This memo covers 13 crystals of two elements. Their minimum direct gaps come from rSCAN calculations run in VASP and are given in the table that follows. The structures used here were first relaxed with PBEsol. The tabulated values were then calculated on those fixed structures. Do not count the mean atomic mass among the computed results. It is fixed by the formula.

| crystal | structure | minimum direct gap (eV) | mean atomic mass (u) |
|---|---|---|---|
| CaCl2 | Pnnm | 6.049 | 37 |
| TiO2 | P4_2/nmc | 2.870 | 27 |
| TiO2 | P3_121 | 3.931 | 27 |
| AgCl | wurtzite | 1.531 | 72 |
| SbO2 | C2/c | 2.740 | 51 |
| SiO2 | P6_222 | 6.361 | 20 |
| ZrSe2 | Pca2_1 | 1.038 | 83 |
| AlSb | zinc blende | 2.065 | 74 |
| HfO2 | Pca2_1 | 5.166 | 70 |
| CdS | wurtzite | 1.653 | 72 |
| TiO2 | P4_2/mnm | 2.173 | 27 |
| BaSi2 | P4_132 | 0.166 | 64 |
| Ge3N4 | P6_3/m | 2.693 | 39 |

In most rows, a higher mean atomic mass is paired with a smaller minimum direct gap. Treat this as a tendency, not a rule. When HfO2 and TiO2 (P4_2/mnm) are compared, the tendency is reversed: HfO2 has the higher mean atomic mass, 70 u against 27 u, yet its minimum direct gap is larger, 5.166 eV against 2.173 eV. Averaged over the 6 crystals that contain oxygen, the minimum direct gap is 3.873 eV, compared with 2.171 eV for the remaining crystals.